### Calculated values for crystals of space group Amm2 that contain phosphorus, formation energy, band gap and mean nearest-neighbour distance

This memo covers 8 crystals of space group Amm2 that contain phosphorus. Their formation energy, band gap and mean nearest-neighbour distance come from optB88-vdW calculations run in SIESTA 5.4.2 and are given in the table that follows. Do not count the mean atomic mass among the computed results. It is fixed by the formula.

```
crystal	mean atomic mass (u)	formation energy (eV/atom)	band gap (eV)	mean nearest-neighbour distance (Å)
Al4As3P	45	-0.65	1.492	2.452
Al4AsP3	34	-0.71	1.465	2.411
Ga4AsP3	56	-0.39	0.972	2.412
Ga4As3P	67	-0.36	0.237	2.457
TaReMoP3	93	-0.53	0.000	2.485
TaNbMoP3	77	-0.84	0.000	2.522
TaWMoP3	92	-0.62	0.000	2.496
In4As3P	89	-0.23	0.000	2.647
```

The table shows an inverse tendency between mean atomic mass and band gap. A higher mean atomic mass mostly comes with a smaller band gap. A counterexample: Al4As3P (mean atomic mass 45 u, band gap 1.492 eV) and Al4AsP3 (mean atomic mass 34 u, band gap 1.465 eV). The mean atomic mass of Al4As3P is higher, yet its band gap is larger. Group the rows into the 3 crystals that contain molybdenum and the rest. The first group has a mean band gap of 0.000 eV, the second a mean of 0.833 eV.